Table of density of states near the Fermi level, surface energy and mean nearest-neighbour distance: films with (100) faces

I computed the density of states near the Fermi level, surface energy and mean nearest-neighbour distance for 13 films with (100) faces with PBEsol, using the unnamed code, and collect the results in the following table.

| crystal | crystal structure | film | DOS within 0.2 eV of the Fermi level (states/eV per atom) | surface energy (J/m²) | mean nearest-neighbour distance (Å) |
|---|---|---|---|---|---|
| InSb(100) | I-4m2 | 8.7 Å | 0.39 | 0.42 | 2.9811 |
| PtSnTe4(100) | C2/m | 16.4 Å | 0.42 | 0.13 | 2.7494 |
| Nb5W2(100) | I4/mmm | 8.0 Å | 1.01 | 3.12 | 2.6878 |
| NbW2Mo3(100) | C2/m | 19.0 Å | 0.65 | 4.00 | 2.6808 |
| NiAg2Sn(100) | P4/nmm | 6.2 Å | 0.53 | 1.14 | 2.6383 |
| WMo5(100) | P2/m | 10.8 Å | 0.62 | 3.34 | 2.5739 |
| IrRu(100) | C2/m | 4.4 Å | 1.49 | 2.73 | 2.5596 |
| Al4CuIr(100) | I422 | 9.0 Å | 0.41 | 1.72 | 2.4702 |
| KNi2Se2(100) | I4/mmm | 5.8 Å | 1.15 | 0.52 | 2.4660 |
| FeCoTe2(100) | Imm2 | 7.9 Å | 0.82 | 0.79 | 2.4352 |
| MgNi2P(100) | Pnma | 6.4 Å | 0.38 | 1.63 | 2.2948 |
| Sr2NbRuO6(100) | I4/m | 11.1 Å | 0.32 | 1.40 | 2.0488 |
| Ti2BC(100) | P2_1/m | 4.4 Å | 0.52 | 1.92 | 2.0048 |

In this table InSb(100) has the largest mean nearest-neighbour distance, 2.9811 Å, and Ti2BC(100) the smallest, 2.0048 Å. The mean nearest-neighbour distance and the density of states near the Fermi level do not appear to be related in any clear way here. Although Al4CuIr(100) and KNi2Se2(100) have nearly equal mean nearest-neighbour distances, 2.4702 Å and 2.4660 Å, their densities of states near the Fermi level of 0.41 states/eV per atom and 1.15 states/eV per atom are clearly different.